Maximum gap near the Fermi level, maximum shift of a host atom and outward shift of the neighbours across point defects in crystals that contain indium

Each row is one of 16 point defects in crystals that contain indium, with its calculated maximum gap near the Fermi level, maximum shift of a host atom and outward shift of the neighbours. The method was r2SCAN, and the program was the unnamed code.

```
crystal        crystal structure                                                       defect  max. gap near the Fermi level (eV)  max. shift of a host atom (Å)  mean outward shift of neighbours (Å)
MgAlInO4                     R3m                                 Al vacancy, cell of 27 atoms                                 2.5                           0.36                                   0.2
AlGa2InO6                     Cm          O vacancy (next to 2 Ga and 1 In), cell of 29 atoms                                 2.4                           0.53                                  −0.1
Al5Ga2InAs2P6                 P1             As-on-P antisite (site 6 of 6), cell of 32 atoms                                 1.8                           0.06                                   0.1
Al2InAs2P                   P3m1            P-on-As antisite (next to 4 Al), cell of 54 atoms                                 1.8                           0.06                                  −0.1
GaInSe2                        –  Se vacancy (next to 1 Ga and 2 In), sheet, cell of 47 atoms                                 1.7                           0.52                                  −0.1
Ga3InN4                   P6_3mc                          Ga-on-In antisite, cell of 48 atoms                                 1.6                           0.15                                  −0.2
Sc3In2N5                    Immm                          Sc-on-In antisite, cell of 30 atoms                                 1.5                           0.06                                   0.0
AlGaIn2N4                   P3m1                          Al-on-Ga antisite, cell of 32 atoms                                 1.1                           0.05                                   0.0
GaInAsP                     Pmm2                   Ga vacancy (site 2 of 3), cell of 23 atoms                                 0.7                           0.13                                  −0.1
GaInSbP                   P222_1                                  P vacancy, cell of 31 atoms                                 0.7                           0.66                                   0.1
InAgSe2                    I-42d                                 Ag vacancy, cell of 31 atoms                                 0.6                           0.20                                  −0.2
AlGaIn5N7                    R3m                    N vacancy (site 4 of 7), cell of 41 atoms                                 0.6                           0.18                                   0.0
Ga2In2Te5S                    Cm          In vacancy (next to 1 S and 3 Te), cell of 29 atoms                                 0.6                           1.06                                  −0.1
GaInP2                      P3m1   In-on-P antisite (next to 3 Ga and 1 In), cell of 36 atoms                                 0.5                           0.20                                   0.2
Sc2GaInN4                   P3m1                   Sc vacancy (site 2 of 2), cell of 31 atoms                                 0.4                           0.37                                   0.2
InCuO2                  P6_3/mmc                          Cu-on-In antisite, cell of 32 atoms                                 0.2                           0.09                                  −0.1
```

No crystal in the table exceeds the In vacancy in Ga2In2Te5S in maximum shift of a host atom, at 1.06 Å. None falls below the Al-on-Ga antisite in AlGaIn2N4, at 0.05 Å. Across these rows, maximum shift of a host atom and maximum gap near the Fermi level vary without a clear pattern.